### Volume per atom, Young's modulus and bulk modulus computed for crystals that contain zinc

This section treats 9 crystals that contain zinc. The table gives their volume per atom, Young's modulus and bulk modulus, each computed with MACE-MPA-0 in MACE.

```
crystal      structure  volume per atom (Å³)  Young's modulus (GPa)  bulk modulus (GPa)
Mg3Zn2O5          Immm                   9.9                  215.0              159.27
Mg2Zn2CoO5        Imm2                  10.0                  189.6              155.78
Mg2ZnCdO4         Imm2                  10.9                  176.3              143.70
MgZnSnO4        Pmc2_1                  11.9                  127.0              135.26
Hf4Zn3SnO12       Im-3                  12.2                  210.7              189.81
ZnCdGeO4          Pmma                  12.2                  141.5              139.34
Ba2ZnHgO4           P2                  19.3                   49.4               63.85
RbScZnN2         P-4m2                  19.5                   54.8               48.97
Eu3Zn6AsP5        P31m                  20.2                   90.1               64.59
```

Among these crystals, Mg3Zn2O5 has the highest Young's modulus, 215.0 GPa, and Ba2ZnHgO4 the lowest, 49.4 GPa. On the whole, the bulk modulus grows with the Young's modulus, although the trend admits exceptions. Compare Mg3Zn2O5 with Hf4Zn3SnO12. The Young's modulus of Mg3Zn2O5 is higher (215.0 GPa against 210.7 GPa), while its bulk modulus is lower (159.27 GPa against 189.81 GPa). The mean Young's modulus is 177.0 GPa among the 4 crystals that contain magnesium and 109.3 GPa among the others.